The table lists heat capacity at 300 K, density and elastic constant C12 for 10 crystals that contain oxygen, all computed with PET-OMAD-S in UPET 0.3.1.

| crystal | isobaric heat capacity at 300 K (J/(K·mol of atoms)) | density (g/cm³) | C12 (GPa) |
|---|---|---|---|
| BNO4 (I-4) | 12.6 | 3.0 | -6.6 |
| Al2O3 (R-3c) | 16.3 | 4.0 | 147.0 |
| ZrSiO4 (I4_1/a) | 16.8 | 5.2 | 187.0 |
| MgO (zinc blende) | 18.5 | 2.8 | 101.6 |
| LuVO4 (I4_1/amd) | 19.2 | 6.2 | 61.2 |
| LiOsO3 (R3c) | 19.4 | 8.4 | 75.2 |
| CdSnO3 (R-3) | 20.3 | 7.1 | 134.6 |
| Ba2TiSnO6 (Fm-3m) | 21.0 | 6.7 | 96.6 |
| Ba2CuBrO2 (R-3m) | 22.8 | 4.9 | 37.7 |
| Ag2O (CdI2 type) | 23.7 | 9.4 | 85.3 |

Ag2O has the highest heat capacity at 300 K (23.7 J/(K·mol of atoms)), BNO4 the lowest (12.6 J/(K·mol of atoms)). A higher density usually goes with a higher heat capacity at 300 K. Compare LiOsO3 and Ba2CuBrO2: the density of LiOsO3 is higher (8.4 g/cm³ against 4.9 g/cm³), while its heat capacity at 300 K is lower (19.4 J/(K·mol of atoms) against 22.8 J/(K·mol of atoms)).